The following table holds calculated lattice parameter c, lattice parameter b and formation energy for 6 crystals of space group Cm that contain phosphorus. The calculations used HSE06 and were run in the unnamed code.

```
crystal      c (Å)  b (Å)  formation energy (eV/atom)
In6Sb3PN2   7.2558   4.14                       0.199
GaIn2AsP2   5.8369   4.10                      -0.377
In6Bi2Sb3P  7.9592   4.60                      -0.153
AlIn2AsP2   5.8222   4.11                      -0.452
In6Sb3As2P  7.7141   4.45                      -0.254
In2BAsP2    5.6548   3.80                      -0.103
```

The largest lattice parameter c in the table belongs to In6Bi2Sb3P, the smallest lattice parameter c to In2BAsP2. Crystals with a larger lattice parameter c tend to have a larger lattice parameter b as well, though not without exception. The tendency does not hold for GaIn2AsP2 and AlIn2AsP2. Although GaIn2AsP2 has a larger lattice parameter c (5.8369 Å, compared with 5.8222 Å), its lattice parameter b is smaller: 4.10 Å against 4.11 Å. The 3 crystals that contain antimony have a mean lattice parameter c of 7.6430 Å, the others one of 5.7713 Å.